# Formation energy, maximum atomic spin moment and volume per atom of crystals that contain gallium, calculated values

We report the formation energy, maximum atomic spin moment and volume per atom of 20 crystals that contain gallium. Each value was calculated with PBE, as implemented in VASP 6.6.1.

| crystal | formation energy (eV/atom) | max. spin moment of an atom (μB) | volume per atom (Å³) |
|---|---|---|---|
| Mn6Ga16Os7 (Fm-3m) | −0.02 | 3.06 | 15.21 |
| MgVGa2 (P-43m) | 0.21 | 2.48 | 17.75 |
| Y2Ga2Fe15 (R-3m) | −0.06 | 2.20 | 13.34 |
| Ba2Mn3Ga2Fe12 (R-3m) | 0.31 | 2.15 | 14.45 |
| Li2VGaFe (Cmce) | 0.17 | 2.00 | 16.12 |
| ScGaFe (Amm2) | −0.43 | 1.91 | 15.74 |
| Cr4AlGa3Co8 (R-3m) | −0.14 | 1.62 | 11.68 |
| VGaPd (Amm2) | −0.32 | 1.56 | 14.88 |
| GaFeNi3Ge3 (Pmc2_1) | −0.26 | 1.20 | 13.69 |
| V3GaSn (Pnma) | 0.06 | 0.80 | 16.97 |
| CeGa6Pd (P4/mmm) | −0.48 | 0.65 | 19.14 |
| LuGaNi (Pnma) | −0.66 | 0.00 | 17.13 |
| Lu12Ga2FeNi2 (I4/mmm) | −0.30 | 0.00 | 23.68 |
| Mg3Ga7Fe2 (C2/c) | −0.18 | 0.00 | 17.07 |
| Zr2GaCo3 (P6_3/mmc) | −0.43 | 0.00 | 14.40 |
| La2Ga5Ni5 (Amm2) | −0.47 | 0.00 | 16.95 |
| SrGa3Ni (Cmcm) | −0.44 | 0.00 | 19.56 |
| Sr3Ga4Ni4 (I-43m) | −0.41 | 0.00 | 19.86 |
| Zr9Ga14Fe7 (Fm-3m) | −0.41 | 0.00 | 16.87 |
| YGaNi2 (Pnma) | −0.53 | 0.00 | 16.17 |

The 7 crystals that contain nickel have a mean maximum atomic spin moment of 0.17 μB, compared with 1.42 μB for the others. Crystals with a higher formation energy tend to have a larger maximum atomic spin moment as well. Mg3Ga7Fe2 departs from this trend. Its formation energy is higher than that of ScGaFe (−0.18 eV/atom against −0.43 eV/atom), yet its maximum atomic spin moment is smaller (0.00 μB against 1.91 μB).